## Surface energy, mean nearest-neighbour distance, ionisation energy and minimum direct gap of films that contain silicon

The table below lists the surface energy, mean nearest-neighbour distance, ionisation energy and minimum direct gap of 9 films that contain silicon, calculated with PBEsol in Quantum ESPRESSO.

| crystal | crystal structure | film | surface energy (J/m²) | mean nearest-neighbour distance (Å) | ionisation energy (eV) | minimum direct gap (eV) |
|---|---|---|---|---|---|---|
| CdAg2SiTe4(100) | I-42m | 9.4 Å | 0.50 | 2.602 | 5.2 | 0.608 |
| ZnSiP2(11-20) | R3m | 7.5 Å | 0.69 | 2.222 | 5.3 | 0.857 |
| TiSiO4(001) | P2/c | 8.9 Å | 1.32 | 1.798 | 6.0 | 1.935 |
| ZnSiS3(010) | Cc | 22.2 Å | 0.51 | 2.128 | 6.0 | 2.042 |
| LiSiNO(100) | Pca2_1 | 7.8 Å | 1.66 | 1.689 | 6.1 | 3.599 |
| SiGeN2O(001) | P2_1 | 9.6 Å | 1.58 | 1.701 | 6.5 | 2.946 |
| ZrSiO4(110) | I4_1/amd | 4.7 Å | 1.28 | 1.728 | 7.8 | 4.058 |
| SiO2(0001) | P3_121 | 5.4 Å | 2.37 | 1.576 | 8.3 | 3.644 |
| SiGeO4(100) | P-42_1m | 4.3 Å | 1.10 | 1.741 | 8.7 | 3.219 |

In most cases, a crystal with a larger mean nearest-neighbour distance has a smaller minimum direct gap, though this should be read as a tendency rather than a strict rule. ZrSiO4(110) is one case that doesn't fit. Its mean nearest-neighbour distance of 1.728 Å is larger than the 1.689 Å of LiSiNO(100). Its minimum direct gap of 4.058 eV is larger than the 3.599 eV of LiSiNO(100).